Calculated density, formation energy and volume per atom for crystals that contain phosphorus

For 13 crystals that contain phosphorus, we calculated the density, formation energy and volume per atom with LDA in VASP, and the results are gathered in the table below. Unlike the other columns, the mean atomic mass needs no calculation of the crystal. The formula fixes it.

\begin{tabular}{lrrrr}
\hline
crystal & density (g/cm³) & formation energy (eV/atom) & mean atomic mass (u) & volume per atom (Å³) \\
\hline
LiAlPbP2 (Pmmm) & 4.457 & -0.04 & 60.6 & 22.58 \\
TaP (P-62m) & 10.164 & -0.38 & 106.0 & 17.31 \\
CeFe4P12 (Im-3) & 5.398 & -0.84 & 43.2 & 13.30 \\
CsZnBAsPO8 (P1) & 4.006 & -2.26 & 34.1 & 14.12 \\
Ga3AsP2O12 (C2) & 3.958 & -2.23 & 29.9 & 12.54 \\
In4SbP3 (P-43m) & 5.203 & -0.14 & 84.2 & 26.88 \\
AlInAsP (R3m) & 4.359 & -0.33 & 61.9 & 23.59 \\
Ba2SbPS6 (Fm-3m) & 4.573 & -1.01 & 62.0 & 22.50 \\
B3P2N (Cmcm) & 2.336 & -0.35 & 18.1 & 12.84 \\
Al2Ga2InP5 (Imm2) & 3.694 & -0.44 & 46.3 & 20.82 \\
Al2Ga2P3N (Cm) & 3.499 & -0.51 & 37.5 & 17.82 \\
GaIn2P3 (I-4m2) & 4.720 & -0.26 & 65.4 & 23.00 \\
Ga2B3P3N2 (Cm) & 4.114 & -0.31 & 29.3 & 11.82 \\
\hline
\end{tabular}

Crystals with a higher mean atomic mass mostly have a higher density as well, although this is a tendency rather than a strict rule. Not every pair follows this. Although AlInAsP has a higher mean atomic mass than CeFe4P12 (61.9 u against 43.2 u), its density is lower (4.359 g/cm³ against 5.398 g/cm³). The atoms of AlInAsP are heavier than those of CeFe4P12, yet AlInAsP is the less dense crystal. This is because its volume per atom, 23.59 Å³, exceeds that of CeFe4P12, 13.30 Å³, by enough to outweigh the heavier atoms. Al2Ga2InP5 and Ga2B3P3N2 form a further exception. The mean atomic mass of Al2Ga2InP5 is higher (46.3 u against 29.3 u for Ga2B3P3N2), while the density of Al2Ga2InP5 is lower, with 3.694 g/cm³ against 4.114 g/cm³. Comparing Al2Ga2InP5 with Ga2B3P3N2, we find the heavier atoms in Al2Ga2InP5, but also the larger volume per atom: 20.82 Å³, compared with 11.82 Å³. The extra volume more than compensates, and that alone makes Al2Ga2InP5 the less dense of the two. Averaged over the 3 crystals that contain nitrogen, the density is 3.316 g/cm³, compared with 5.053 g/cm³ for the remaining crystals. Among these crystals, TaP has the highest density, at 10.164 g/cm³, and B3P2N the lowest density, at 2.336 g/cm³.

A word of caution: such calculations say nothing about whether all of these crystals can be made, and some of them exist only on paper.